**Band gap, ionisation energy, surface energy and mean nearest-neighbour distance: values for films with (11-20) faces**

The table below gives the band gap, ionisation energy, surface energy and mean nearest-neighbour distance of 9 films with (11-20) faces, all calculated with r2SCAN+D3(BJ)-ATM in the unnamed code.

| crystal | crystal structure | film | band gap (eV) | ionisation energy (eV) | surface energy (J/m²) | mean nearest-neighbour distance (Å) |
|---|---|---|---|---|---|---|
| Sc3AlN4(11-20) | R-3m | 6.2 Å | 1.49 | 3.8 | 2.87 | 1.9959 |
| Y2O3(11-20) | P-3m1 | 5.5 Å | 2.64 | 4.0 | 1.85 | 2.1803 |
| CuScO2(11-20) | R-3m | 9.6 Å | 2.58 | 4.3 | 1.35 | 1.8697 |
| LaYO3(11-20) | P-3m1 | 3.8 Å | 3.28 | 4.5 | 1.21 | 2.1703 |
| ScInN2(11-20) | P3m1 | 8.9 Å | 1.54 | 4.7 | 1.78 | 2.0716 |
| In4CdSb4S(11-20) | R3m | 9.1 Å | 1.23 | 4.9 | 0.46 | 2.7131 |
| ZnAlPS(11-20) | R3m | 13.4 Å | 2.17 | 6.1 | 0.91 | 2.2957 |
| RbSbF6(11-20) | R-3 | 11.6 Å | 6.31 | 10.2 | 0.18 | 2.0198 |
| GaInF6(11-20) | R-3 | 5.2 Å | 4.67 | 10.2 | 0.90 | 1.8562 |

A mean ionisation energy of 4.3 eV is found for the 3 crystals that contain oxygen, and one of 6.6 eV for the remainder. The ionisation energy and the surface energy broadly move in opposite directions: where the former is higher, the latter is usually lower. One exception is ScInN2(11-20): its ionisation energy of 4.7 eV is higher than the 4.3 eV of CuScO2(11-20), but its surface energy, 1.78 J/m², is higher than that of CuScO2(11-20), 1.35 J/m².